Density of states near the Fermi level and density for a set of crystals of three elements

Here are the density of states near the Fermi level and density for 8 crystals of three elements. All values were calculated with PBEsol, using SIESTA 5.4.2.

```json
[
  {"crystal": "LiAgO (P4/mmm)", "DOS within 0.2 eV of the Fermi level (states/eV per atom)": 0.13, "density (g/cm³)": 6.10},
  {"crystal": "MgCuAg (Imma)", "DOS within 0.2 eV of the Fermi level (states/eV per atom)": 0.39, "density (g/cm³)": 6.66},
  {"crystal": "MgCuBi (half-Heusler)", "DOS within 0.2 eV of the Fermi level (states/eV per atom)": 0.19, "density (g/cm³)": 7.55},
  {"crystal": "Si3GeC2 (Imm2)", "DOS within 0.2 eV of the Fermi level (states/eV per atom)": 0.13, "density (g/cm³)": 3.81},
  {"crystal": "MgAg3C (Pm-3m)", "DOS within 0.2 eV of the Fermi level (states/eV per atom)": 0.17, "density (g/cm³)": 7.50},
  {"crystal": "In2Au2Bi (P3m1)", "DOS within 0.2 eV of the Fermi level (states/eV per atom)": 0.38, "density (g/cm³)": 11.37},
  {"crystal": "ZnSn4Te5 (I4/mmm)", "DOS within 0.2 eV of the Fermi level (states/eV per atom)": 0.15, "density (g/cm³)": 6.49},
  {"crystal": "BeGeBi2 (R3m)", "DOS within 0.2 eV of the Fermi level (states/eV per atom)": 0.15, "density (g/cm³)": 7.45}
]
```

On the whole, the density of states near the Fermi level tends to be higher where the density is higher. Compare MgCuBi and MgCuAg: the density is higher for MgCuBi (7.55 g/cm³, against 6.66 g/cm³), but the density of states near the Fermi level is lower (0.19 states/eV per atom, against 0.39 states/eV per atom).